The table lists density of states near the Fermi level and work function for 12 films with (110) faces that contain copper, calculated with PBE in VASP 6.6.1. All structures were relaxed with PBEsol before these calculations.

| crystal | crystal structure | film | DOS within 0.2 eV of the Fermi level (states/eV per atom) | work function (eV) |
|---|---|---|---|---|
| HfTiCuRu(110) | P4mm | 8.8 Å | 0.9 | 4.1 |
| AlNiCuRh(110) | Pmm2 | 8.6 Å | 0.9 | 4.9 |
| TiAlCoCu(110) | P4mm | 4.0 Å | 0.9 | 4.3 |
| AlNi2Cu(110) | Pmm2 | 6.2 Å | 0.8 | 4.8 |
| ScInCu2(110) | Heusler | 8.9 Å | 0.6 | 4.0 |
| Al2CoCu(110) | P4/mmm | 8.0 Å | 0.6 | 4.7 |
| ZrAlCu2(110) | Heusler | 8.7 Å | 0.5 | 4.3 |
| AlNiCu(110) | I4mm | 12.3 Å | 0.4 | 4.8 |
| Al2CuRh(110) | P4/mmm | 8.4 Å | 0.4 | 4.7 |
| AlNiCu2(110) | F-43m | 8.1 Å | 0.4 | 4.8 |
| LiBeCuIr(110) | F-43m | 9.8 Å | 0.3 | 3.7 |
| CuAu2(110) | – | 9 Å, Cu at the surface | 0.3 | 4.5 |

AlNiCuRh(110) has the largest work function, 4.9 eV. LiBeCuIr(110) has the smallest, 3.7 eV. No clear link between work function and density of states near the Fermi level appears in these data. Averaged over the 8 crystals that contain aluminium, work function is 4.7 eV. Over the remaining crystals it is 4.1 eV.